# Crystals of three elements: Fermi velocity, density and elastic constant C13

The table lists the Fermi velocity, density and elastic constant C13 of 8 crystals of three elements, calculated with PBEsol in the unnamed plane-wave code.

| crystal | structure | mean Fermi velocity (×10⁵ m/s) | density (g/cm³) | C13 (GPa) |
|---|---|---|---|---|
| ZnSnSe2 | R-3m | 6.176 | 6.42 | 53 |
| TiCuAg2 | P3m1 | 4.489 | 8.83 | 89 |
| HfNbC2 | P-6m2 | 3.078 | 10.19 | 119 |
| NbCo2Cu | P4/mmm | 1.712 | 9.33 | 142 |
| NiCu2Ag | P4mm | 5.017 | 9.83 | 157 |
| Al2CoPt | P4/mmm | 5.902 | 9.96 | 166 |
| Al2RhIr | P4/mmm | 4.601 | 10.95 | 180 |
| PtRhRu2 | P4mm | 4.905 | 15.06 | 217 |

Of all entries, PtRhRu2 has the highest elastic constant C13, at 217 GPa, and ZnSnSe2 the lowest, at 53 GPa. For most crystals in the table, a higher density is accompanied by a higher elastic constant C13. An exception to this tendency is HfNbC2: its density is higher than that of NiCu2Ag (10.19 g/cm³ against 9.83 g/cm³), yet its elastic constant C13 is lower (119 GPa against 157 GPa).